### Calculated maximum gap near the Fermi level, maximum atomic spin moment and substitution energy of nitrogen-doped crystals

This entry collects maximum gap near the Fermi level, maximum atomic spin moment and substitution energy for 9 nitrogen-doped crystals. The values come from r2SCAN calculations carried out in VASP 6.6.1.

```
crystal    crystal structure                     defect  max. gap near the Fermi level (eV)  max. spin moment of an atom (μB)  substitution energy (eV)
HfGeO4                I4_1/a  N-doped, cell of 24 atoms                                 2.6                              0.57                     4.824
LuScAl2O6              P-3m1  N-doped, cell of 30 atoms                                 3.9                              0.46                     6.072
SrSnO3                  Imma  N-doped, cell of 40 atoms                                 1.3                              0.57                     5.156
MnHO2                 P2_1/c  N-doped, cell of 32 atoms                                 0.6                              3.72                     3.252
HfO2                  P2_1/c  N-doped, cell of 24 atoms                                 3.1                              0.50                     5.634
Mg2SiO4                P-3m1  N-doped, cell of 42 atoms                                 4.6                              0.52                     6.105
La2Si2O7              P2_1/m  N-doped, cell of 44 atoms                                 3.2                              0.57                     5.476
Zn3Al2S6                  R3  N-doped, cell of 33 atoms                                 1.8                              0.60                     2.814
K3NbO8                 I-42m  N-doped, cell of 24 atoms                                 2.1                              0.50                     2.656
```

On the whole, the maximum atomic spin moment tends to be smaller where the maximum gap near the Fermi level is larger. The tendency does not hold for N-doped La2Si2O7 and N-doped K3NbO8. Although N-doped La2Si2O7 has a larger maximum gap near the Fermi level (3.2 eV, against 2.1 eV for N-doped K3NbO8), its maximum atomic spin moment of 0.57 μB is larger than the 0.50 μB of N-doped K3NbO8. Of the crystals listed, N-doped MnHO2 has the largest maximum atomic spin moment (3.72 μB) and N-doped LuScAl2O6 the smallest (0.46 μB).